The density and volume per atom of crystals of space group P3_121

This table gives calculated values of the density and volume per atom for 15 crystals of space group P3_121. The calculations were carried out with PBEsol in VASP. The column for mean atomic mass comes from the chemical formula alone and not from the calculations.

| crystal | mean atomic mass (u) | density (g/cm³) | volume per atom (Å³) |
|---|---|---|---|
| W | 183.8 | 19.4 | 15.75 |
| Cl | 35.5 | 1.9 | 31.37 |
| Be | 9.0 | 1.9 | 7.79 |
| B | 10.8 | 2.7 | 6.61 |
| S | 32.1 | 2.1 | 24.85 |
| Mg | 24.3 | 1.8 | 22.33 |
| Cu | 63.5 | 9.2 | 11.41 |
| Sr | 87.6 | 2.8 | 51.88 |
| Sc | 45.0 | 3.2 | 23.56 |
| Ca | 40.1 | 1.7 | 40.24 |
| SiO2 | 20.0 | 2.6 | 12.83 |
| Cs | 132.9 | 2.2 | 101.95 |
| In | 114.8 | 7.2 | 26.51 |
| I | 126.9 | 4.9 | 42.68 |
| Li | 6.9 | 0.6 | 18.69 |

The highest density in the table belongs to W (19.4 g/cm³), while Li has the lowest (0.6 g/cm³). A higher mean atomic mass usually goes together with a higher density in this table. The comparison of Ca with B runs against this pattern. Although Ca has a higher mean atomic mass (40.1 u versus 10.8 u), its density of 1.7 g/cm³ is lower than that of B (2.7 g/cm³). The lower density of Ca compared with B comes from the space its atoms occupy. The volume per atom is 40.24 Å³ for Ca and 6.61 Å³ for B, which outweighs the heavier atoms of Ca. Cs also departs from the tendency. Its mean atomic mass of 132.9 u is higher than the 63.5 u of Cu, yet its density, 2.2 g/cm³, is lower than that of Cu, which is 9.2 g/cm³. Cs has heavier atoms than Cu, yet it is less dense. The reason is the volume per atom, which is 101.95 Å³ for Cs against 11.41 Å³ for Cu.